### Calculated values of minimum direct gaps across crystals of space group R3m

For 17 crystals of space group R3m, we report the minimum direct gaps as obtained from calculations with mBJ, run in VASP. The calculations start from crystal structures that had previously been relaxed with r2SCAN. The mean atomic mass listed here follows from the formula and is therefore independent of the calculations.

| crystal | mean atomic mass (u) | minimum direct gap (eV) |
|---|---|---|
| NaCNO | 16.3 | 7.65 |
| ZrSi4C5 | 26.4 | 1.16 |
| Al4P3N | 26.9 | 1.28 |
| InGe3H3O6 | 33.2 | 3.16 |
| Ga5B2N7 | 33.4 | 3.45 |
| KNbO3 | 36.0 | 4.00 |
| Al3Ga2P5 | 37.5 | 2.86 |
| MgCdO2 | 42.2 | 2.40 |
| LaAlO3 | 42.8 | 4.96 |
| InGaZnO4 | 44.8 | 2.91 |
| Ga3In2N5 | 50.9 | 1.19 |
| MgSe | 51.6 | 4.06 |
| CdO | 64.2 | 1.53 |
| BeCd3SeS3 | 65.2 | 2.77 |
| MgCdSe2 | 73.7 | 2.55 |
| MgTe | 76.0 | 3.51 |
| Ti4NiPt3Ge4 | 93.8 | 1.25 |

The minimum direct gaps do not follow the mean atomic masses in any clear way across this set. Ga3In2N5 and MgSe have nearly the same mean atomic mass, 50.9 u and 51.6 u, but clearly different minimum direct gaps, 1.19 eV and 4.06 eV.